**Calculated surface energy, density of states near the Fermi level and mean nearest-neighbour distance for films with (10-11) faces**

Listed are 13 films with (10-11) faces with their surface energy, density of states near the Fermi level and mean nearest-neighbour distance, as calculated with PBEsol in the unnamed plane-wave code.

| crystal | crystal structure | film | surface energy (J/m²) | DOS within 0.2 eV of the Fermi level (states/eV per atom) | mean nearest-neighbour distance (Å) |
|---|---|---|---|---|---|
| MgB2(10-11) | P6/mmm | 12.7 Å | 1.993 | 0.258 | 1.950 |
| Ag(10-11) | P6_3/mmc | 9.0 Å | 1.102 | 0.305 | 2.819 |
| TiFeO3(10-11) | R-3 | 8.3 Å | 1.139 | 0.308 | 1.858 |
| Ag4Te3(10-11) | R-3m | 7.2 Å | 0.248 | 0.461 | 2.671 |
| TiO(10-11) | P-62m | 7.1 Å | 1.786 | 0.545 | 1.956 |
| Zr3O2(10-11) | R-3c | 9.2 Å | 1.860 | 0.589 | 2.172 |
| CrB2(10-11) | P6/mmm | 7.7 Å | 1.556 | 0.592 | 1.834 |
| AlGaFe3(10-11) | R-3m | 16.7 Å | 2.079 | 0.755 | 2.422 |
| ThAg2(10-11) | P6/mmm | 10.3 Å | 1.242 | 0.835 | 2.881 |
| Ti6NO(10-11) | P-31c | 8.0 Å | 2.413 | 1.012 | 2.024 |
| ZrCo6Si6(10-11) | P6/mmm | 3.7 Å | 2.393 | 1.029 | 2.281 |
| Ta6Nb(10-11) | R-3 | 8.2 Å | 2.880 | 1.282 | 2.708 |
| Ta6V7(10-11) | R-3m | 4.3 Å | 2.997 | 1.555 | 2.462 |

The density of states near the Fermi level ranges from 0.258 states/eV per atom for MgB2(10-11) to 1.555 states/eV per atom for Ta6V7(10-11). Where the surface energy is higher, the density of states near the Fermi level is mostly higher as well. The trend does not hold for MgB2(10-11) and ThAg2(10-11). With 1.993 J/m² against 1.242 J/m², the surface energy of MgB2(10-11) is higher, while its density of states near the Fermi level, 0.258 states/eV per atom against 0.835 states/eV per atom, is lower.